Calculated minimum optical phonon frequency and maximum zone-centre phonon frequency without LO shift for a set of crystals of three elements

For 14 crystals of three elements, the minimum optical phonon frequency and maximum zone-centre phonon frequency without LO shift listed in the table are results of calculations carried out with MACE at the MACE-MPA-0 level. Unlike the other entries, the mean atomic mass is taken from the formula rather than from the calculations.

```
crystal	structure	min. optical phonon at Γ (cm⁻¹)	mean atomic mass (u)	max. phonon at Γ, no LO shift (cm⁻¹)
TiCoCu2	P4mm	140.73	58.5	244.3
Ti2CN4	P-3m1	106.01	23.4	2097.8
CsNbO3	P4mm	74.65	54.8	811.7
TaRuGe	P4/nmm	73.24	118.2	253.3
Fe3CoNi3	Imm2	64.00	57.5	236.4
HfSi4C5	R3m	53.57	35.1	810.8
AgAuBi8	C222	15.01	197.7	99.5
AgAuPb3	C2	11.41	185.3	106.8
Hg2SbCl	R3m	-36.02	139.6	155.0
ZnPb6Se7	R-3m	-45.08	133.0	175.0
ZrTi7Si8	Pmmm	-56.89	40.7	381.8
InAgO	P4_222	-80.17	79.6	502.6
CrMoN2	P4/mmm	-167.17	44.0	348.6
WSiO5	I4mm	-191.91	41.7	999.8
```

In most of these crystals a higher mean atomic mass is matched by a lower maximum zone-centre phonon frequency without LO shift, although this holds as a tendency rather than a rule. One departure from the trend concerns CsNbO3 and ZrTi7Si8. Although the mean atomic mass of CsNbO3 is higher, at 54.8 u compared with 40.7 u, its maximum zone-centre phonon frequency without LO shift is higher, 811.7 cm⁻¹ against 381.8 cm⁻¹.

A similar exception appears for TaRuGe and Fe3CoNi3. Here TaRuGe shows the higher mean atomic mass (118.2 u versus 57.5 u), and yet the maximum zone-centre phonon frequency without LO shift of TaRuGe, 253.3 cm⁻¹, is higher than the 236.4 cm⁻¹ obtained for Fe3CoNi3. Of the crystals in the table, Ti2CN4 has the highest maximum zone-centre phonon frequency without LO shift, at 2097.8 cm⁻¹, while AgAuBi8 has the lowest, at 99.5 cm⁻¹. The 3 crystals that contain titanium have a mean maximum zone-centre phonon frequency without LO shift of 908.0 cm⁻¹, compared with 409.0 cm⁻¹ for the remainder.

Following common practice, imaginary phonon frequencies are listed as negative numbers in the table, so any negative entry signals that the structure, as given, is not stable.